I calculated the band gap and mean nearest-neighbour distance of 9 crystals of space group I-4m2 with PBE+D3(BJ). The program used was GPAW. The results are collected in the table. The mean atomic mass column was not calculated. It comes from the formula of each crystal.

<table>
<tr><th>crystal</th><th>band gap (eV)</th><th>mean atomic mass (u)</th><th>mean nearest-neighbour distance (Å)</th></tr>
<tr><td>In3AsP2</td><td>0.30</td><td>80</td><td>2.57</td></tr>
<tr><td>Si2CO2</td><td>2.68</td><td>20</td><td>1.73</td></tr>
<tr><td>AlIn2As3</td><td>0.34</td><td>80</td><td>2.55</td></tr>
<tr><td>MgHg2SeS2</td><td>0.35</td><td>95</td><td>2.52</td></tr>
<tr><td>GaIn2As3</td><td>0.00</td><td>87</td><td>2.56</td></tr>
<tr><td>SiSn2O2</td><td>0.00</td><td>60</td><td>2.17</td></tr>
<tr><td>Al3AsP2</td><td>1.46</td><td>36</td><td>2.38</td></tr>
<tr><td>Ge2CO2</td><td>1.39</td><td>38</td><td>1.85</td></tr>
<tr><td>Al2GaSb3</td><td>0.80</td><td>81</td><td>2.66</td></tr>
</table>

Among these crystals, the mean nearest-neighbour distance is largest for Al2GaSb3, with 2.66 Å. It is smallest for Si2CO2, with 1.73 Å. When the mean atomic mass is higher, the mean nearest-neighbour distance is usually larger too. The trend does not hold for MgHg2SeS2 and In3AsP2. MgHg2SeS2 has a mean atomic mass of 95 u, while In3AsP2 has 80 u. However, MgHg2SeS2 has a mean nearest-neighbour distance of 2.52 Å, which is smaller than the 2.57 Å of In3AsP2.